### Calculated density and effective electron mass for crystals of space group Cm

Below you find the density and effective electron mass of 10 crystals of space group Cm. None of these values were measured. They were calculated with r2SCAN in the unnamed code.

```
crystal         density (g/cm³)  electron mass (mₑ)
AlGa2Cd3Sb3Te3              5.4               0.052
Mg4Zn2Te3S3                 3.7               0.249
Al4Ga2As3P2N                3.8               0.149
Al4Si2GeSnO14               4.1               0.474
MgInAgSe3                   4.9               0.131
Ga5As4P                     5.1               0.067
Ga3SbN4                     6.3               0.356
Ga3InN4                     6.4               0.138
Mg4BeCdTe6                  4.3               0.188
ZnCd3Hg2O6                  8.7               0.200
```

Which crystal has the largest effective electron mass? The answer is Al4Si2GeSnO14, with 0.474 mₑ. The smallest effective electron mass is found for AlGa2Cd3Sb3Te3, with 0.052 mₑ. Does the effective electron mass depend on the density here? The table gives no clear sign of it. A similar density does not mean a similar effective electron mass. Ga3SbN4 has 6.3 g/cm³ and Ga3InN4 has 6.4 g/cm³. Yet their effective electron mass values are 0.356 mₑ and 0.138 mₑ. A calculation does not prove that a crystal can be made. Some of these crystals exist only on paper.